## Formation energy and net spin moment per atom of crystals of space group P6/mmm that contain boron: calculated values

In the table, calculated values of the formation energy and net spin moment per atom are given for 12 crystals of space group P6/mmm that contain boron. The calculations were performed with VASP at the PBE level.

| crystal | formation energy (eV/atom) | net moment per atom (μB) |
|---|---|---|
| Y3ZrFe14B6 | −0.30 | 0.89 |
| Y2Fe3Co5B2 | −0.27 | 0.88 |
| YFeCo3B | −0.33 | 0.75 |
| LuCo4B | −0.33 | 0.64 |
| LaYCo8B2 | −0.26 | 0.59 |
| LaCo3NiB | −0.25 | 0.35 |
| CrAl4B10 | −0.09 | 0.12 |
| V7Fe3B8 | −0.69 | 0.10 |
| Ta7Fe3B8 | −0.71 | 0.09 |
| V7Cu3B2C6 | 0.12 | 0.00 |
| Ta7Cr3B8 | −0.72 | 0.00 |
| LuNi4B | −0.52 | 0.00 |

No systematic dependence of the net spin moment per atom on the formation energy can be discerned from these data.